**Data for crystals that contain indium: band gaps**

The 9 crystals that contain indium below are listed with their band gaps, computed by HSE06@PBE in GPAW. All calculations use structures previously relaxed with PBEsol. Unlike the other columns, the mean atomic mass requires no calculation beyond the formula.

| crystal | structure | mean atomic mass (u) | band gap (eV) |
|---|---|---|---|
| InB3N4 | P-43m | 25 | 4.689 |
| Mg2AlIn3O8 | R-3m | 39 | 3.707 |
| YAl2InN4 | Pmmm | 39 | 2.068 |
| YGa2InO6 | R32 | 44 | 3.539 |
| AlGaIn2N4 | I-4 | 48 | 2.035 |
| AlGaIn2P4 | P-42m | 56 | 2.009 |
| Al3InCd2Se8 | C2 | 75 | 2.566 |
| AlIn3As4 | P-4m2 | 84 | 0.799 |
| In2Se3 | Cc | 93 | 1.719 |

The band gap is largest for InB3N4 and smallest for AlIn3As4, at 4.689 eV and 0.799 eV respectively. The table shows a broad inverse relation between mean atomic mass and band gap: a higher mean atomic mass usually accompanies a smaller band gap.

A deviation: Al3InCd2Se8 has mean atomic mass 75 u and band gap 2.566 eV, while AlGaIn2N4 has mean atomic mass 48 u and band gap 2.035 eV. Although the mean atomic mass of Al3InCd2Se8 is higher, its band gap is larger. Mean band gap: 2.197 eV for the 6 crystals that contain aluminium, 3.316 eV for the rest. Such calculations leave open whether all of these crystals can be made. A part of them exists only on paper.